Here are calculated values for 6 crystals of space group Pm-3, covering mean nearest-neighbour distance and phonon-limited resistivity at 300 K, obtained with r2SCAN using the unnamed code.

| crystal | mean nearest-neighbour distance (Å) | resistivity from phonons at 300 K (μΩ cm) |
|---|---|---|
| Ta7Ir | 2.6601 | 54 |
| TaW7 | 2.6115 | 22 |
| IrMo7 | 2.5669 | 32 |
| CuPtMo6 | 2.5052 | 42 |
| W7Mo | 2.5991 | 13 |
| IrW7 | 2.5813 | 34 |

Looking at the mean nearest-neighbour distance, the extremes are Ta7Ir at 2.6601 Å and CuPtMo6 at 2.5052 Å. The phonon-limited resistivity at 300 K does not follow the mean nearest-neighbour distance in any clear way in this set.